## Films that contain nitrogen, work function and density of states near the Fermi level

The work function and density of states near the Fermi level in this table come from LDA calculations in CP2K 2026.2 and cover 10 films that contain nitrogen. Structure relaxation was done earlier with PBE, and I kept those structures here.

\begin{tabular}{lrrrr}
\hline
crystal & crystal structure & film & work function (eV) & DOS within 0.2 eV of the Fermi level (states/eV per atom) \\
\hline
B3AsN2(100) & C2/m & 5.4 Å & 5.3 & 0.1 \\
Zr3N2(0001) & R-3c & 5.2 Å & 4.8 & 1.1 \\
InN(110) & rock salt & 10.0 Å & 4.8 & 0.2 \\
Ti4CN(100) & C2/m & 13.4 Å & 4.0 & 0.7 \\
TiMoHN(11-20) & R3m & 4.4 Å & 3.7 & 0.6 \\
ZrTiN(010) & Cmmm & 7.7 Å & 3.6 & 1.0 \\
ZrTi5N6(010) & C2/m & 9.2 Å & 3.6 & 0.4 \\
Zr4C3N(11-20) & R-3m & 6.6 Å & 3.4 & 0.4 \\
ZrTi2N3(110) & I4/mmm & 6.6 Å & 3.1 & 0.4 \\
Zr5CN4(110) & I4/mmm & 9.2 Å & 2.9 & 0.3 \\
\hline
\end{tabular}

I see no clear relation between work function and density of states near the Fermi level in this table.